### Calculated minimum direct gap and ionisation energy of sheets that contain indium

The following table contains calculated values of the minimum direct gap and ionisation energy for 9 sheets that contain indium. The calculations were carried out in the unnamed plane-wave code with r2SCAN+D3(BJ).

```json
[
  {"crystal": "InSbS", "form": "2 layers", "minimum direct gap (eV)": 1.849, "ionisation energy (eV)": 5.46},
  {"crystal": "Ga3InSe4", "form": "2 layers", "minimum direct gap (eV)": 1.821, "ionisation energy (eV)": 5.83},
  {"crystal": "In2Se3", "form": "single layer", "minimum direct gap (eV)": 1.759, "ionisation energy (eV)": 5.70},
  {"crystal": "GaIn2Se3", "form": "2 layers", "minimum direct gap (eV)": 1.680, "ionisation energy (eV)": 5.83},
  {"crystal": "InTe", "form": "parallel, Te over Te", "minimum direct gap (eV)": 1.666, "ionisation energy (eV)": 5.43},
  {"crystal": "In2SeS", "form": "2 layers", "minimum direct gap (eV)": 1.659, "ionisation energy (eV)": 6.00},
  {"crystal": "InS", "form": "3 layers", "minimum direct gap (eV)": 1.549, "ionisation energy (eV)": 6.20},
  {"crystal": "InGeTe3", "form": "2 layers", "minimum direct gap (eV)": 1.147, "ionisation energy (eV)": 5.51},
  {"crystal": "In2Bi2Sb2Te9", "form": "2 layers", "minimum direct gap (eV)": 0.601, "ionisation energy (eV)": 5.20}
]
```

In this set of crystals, the minimum direct gap shows no clear dependence on the ionisation energy. The ionisation energy ranges from 5.20 eV for In2Bi2Sb2Te9 to 6.20 eV for InS.